Listed below are 7 films with (11-20) faces together with their minimum direct gap, ionisation energy and electron affinity. The values come from RPBE+D3 calculations performed in VASP. All calculations start from structures relaxed with PBE.

```
crystal,crystal structure,film,minimum direct gap (eV),ionisation energy (eV),electron affinity (eV)
K4BeAsP(11-20),R3m,8.5 Å,0.2,2.64,2.400
CdHgTeS(11-20),–,"8 Å, Te at the surface",0.8,4.80,3.984
AlInAsP(11-20),R3m,6.2 Å,0.6,5.19,4.622
CdTe(11-20),wurtzite,7.0 Å,1.8,5.41,3.575
CdHgSeS(11-20),–,"8 Å, Se at the surface",1.1,5.46,4.352
Al3AsP2(11-20),P3m1,9.9 Å,1.1,5.48,4.505
CdHgS2(11-20),–,"8 Å, S at the surface",1.2,5.74,4.503
```

The largest minimum direct gap in the table belongs to CdTe(11-20) (1.8 eV), and the smallest to K4BeAsP(11-20) (0.2 eV). Crystals with a higher ionisation energy tend to have a larger minimum direct gap as well, although the trend is not without exceptions.

The trend does not hold for Al3AsP2(11-20) and CdTe(11-20). Although the ionisation energy of Al3AsP2(11-20) is higher (5.48 eV compared with 5.41 eV), its minimum direct gap of 1.1 eV is smaller than the 1.8 eV of CdTe(11-20). CdTe(11-20) and CdHgSeS(11-20) have nearly the same ionisation energy (5.41 eV and 5.46 eV) but clearly different minimum direct gaps (1.8 eV and 1.1 eV).